Gathered in the table are 8 crystals that contain caesium, together with their band gaps as calculated with VASP using PBE. Structural relaxation preceded the calculations and was performed with LDA. The column of mean atomic masses derives from the formulas and not from the calculations.

```
crystal      structure  mean atomic mass (u)  band gap (eV)
Cs2InTlF6        Fm-3m                    70            3.8
CsInF3           Fm-3m                    61            2.6
Cs2Al2Br3F3        R3m                    62            2.5
Cs2In2Br3F3        R3m                    79            2.4
Cs2GeCl6         Fm-3m                    61            2.1
Cs2Tl2Br3F3        R3m                    97            2.0
CsTlF3           Fm-3m                    79            1.8
Cs2CdPbBr6        Pmm2                   106            0.6
```

Cs2CdPbBr6 has the smallest band gap in the table, 0.6 eV, whereas that of Cs2InTlF6, 3.8 eV, is the largest. In most of these crystals a larger band gap is matched by a lower mean atomic mass, although this holds as a tendency rather than a rule.

One departure from the trend concerns Cs2InTlF6 and Cs2GeCl6. Although the band gap of Cs2InTlF6 is larger, at 3.8 eV compared with 2.1 eV, its mean atomic mass is higher, 70 u against 61 u. A mean band gap of 2.9 eV is found for the 3 crystals that contain indium, whereas the others reach an average of 1.8 eV. The band gaps reported here come from PBE, which usually yields values smaller than those measured.